For 12 crystals that contain arsenic, the formation energy and density of states near the Fermi level were calculated with PBEsol using VASP, and the table gives the results.

| crystal | structure | formation energy (eV/atom) | DOS within 0.2 eV of the Fermi level (states/eV per atom) |
|---|---|---|---|
| MgScTaAs | Pmmn | −0.10 | 0.7 |
| LaCo2As2 | I4/mmm | −0.81 | 0.6 |
| AsTe | rock salt | 0.07 | 0.5 |
| SrNiCuAs2 | I-4m2 | −0.61 | 0.4 |
| CdSiAs2 | R3m | 0.07 | 0.3 |
| TaNb3Bi2As2 | Cm | −0.20 | 0.3 |
| Sr2GaAsN4 | P4mm | −0.42 | 0.3 |
| AlB4As2N3 | Cm | −0.37 | 0.2 |
| ScAlAs2 | I4_1/amd | −0.72 | 0.2 |
| NiRhAs | P4/nmm | −0.44 | 0.2 |
| Ga3AsN2 | P3m1 | −0.22 | 0.1 |
| ZnAgAs | half-Heusler | 0.06 | 0.1 |

Across the table, the density of states near the Fermi level says little about the formation energy.